## Minimum direct gaps of crystals that contain sulfur, calculated values

I computed the minimum direct gaps for 9 crystals that contain sulfur with GLLB-SC, using GPAW, and collect the results in the following table. I did not relax the structures again, as this had been done beforehand with r2SCAN. Unlike the other columns, the mean atomic mass comes from the formula and not from any calculation.

```
crystal,structure,mean atomic mass (u),minimum direct gap (eV)
Pb4Te2SeS,C2/m,149.4,1.308
Pb2TeS,Cm,143.5,1.535
Sn4Pb2Se5S,Cm,109.7,0.353
Zn2Pb2Se3S,Pm,101.8,1.901
CsTaS3,P6_3mc,82.0,1.224
MgPbS2,Pmmn,73.9,2.579
In2CdS4,I-4,67.2,2.971
ZnGa2S4,I-4,47.6,3.992
NaS,P6_3/mmc,27.5,2.808
```

In this table ZnGa2S4 has the largest minimum direct gap, 3.992 eV, and Sn4Pb2Se5S the smallest, 0.353 eV. In most cases, the crystal with the larger minimum direct gap has the lower mean atomic mass.

One counterexample is Pb4Te2SeS compared with Sn4Pb2Se5S. Its minimum direct gap is larger (1.308 eV versus 0.353 eV), while its mean atomic mass is higher (149.4 u versus 109.7 u). The same happens for Pb2TeS and CsTaS3. Of the two, Pb2TeS has the larger minimum direct gap (1.535 eV, compared with 1.224 eV for CsTaS3), and still its mean atomic mass, 143.5 u, is higher than the 82.0 u I get for CsTaS3. A calculation of this type does not tell me whether a crystal can be made, and some of those listed exist only on paper.